## A look at films that contain nitrogen through their band gap, electron affinity and ionisation energy

What follows is a table of 10 films that contain nitrogen. For each, the band gap, electron affinity and ionisation energy come from calculations with LDA, carried out in Quantum ESPRESSO.

```
crystal               crystal structure                    film  band gap (eV)  electron affinity (eV)  ionisation energy (eV)
Al2Ga2In2As5N(11-20)                  –   8 Å, N at the surface            0.9                     4.4                   5.263
TaNO(001)                        P2_1/c                   5.1 Å            1.9                     5.3                   7.171
ScInN2(010)                        Pmmn                   4.5 Å            1.4                     3.0                   4.378
Si3N4(0001)                      P6_3/m                   7.2 Å            1.9                     4.1                   5.988
GaN(110)                              –  8 Å, Ga at the surface            1.6                     4.4                   6.026
Al2Ga5In3N10(11-20)                   –  8 Å, Al at the surface            1.1                     4.7                   5.763
Ga3B2N5(110)                          –   8 Å, B at the surface            1.3                     4.9                   6.245
InAlN2(11-20)                      P3m1                   4.9 Å            0.7                     4.7                   5.401
YScAlN3(11-20)                     P3m1                   9.5 Å            0.9                     2.6                   3.433
Ga3As2N(11-20)                     P3m1                   7.4 Å            0.8                     4.5                   5.339
```

Crystals with a higher ionisation energy tend to have a larger electron affinity as well. The tendency does not hold everywhere. Compared with Ga3As2N(11-20), Si3N4(0001) has a higher ionisation energy (5.988 eV against 5.339 eV) but a smaller electron affinity (4.1 eV against 4.5 eV). No crystal here exceeds TaNO(001) in ionisation energy, which reaches 7.171 eV, and none falls below YScAlN3(11-20), at 3.433 eV. If we separate the 4 crystals that contain aluminium from the rest, the mean ionisation energy comes to 4.965 eV for that group and 5.858 eV for the others.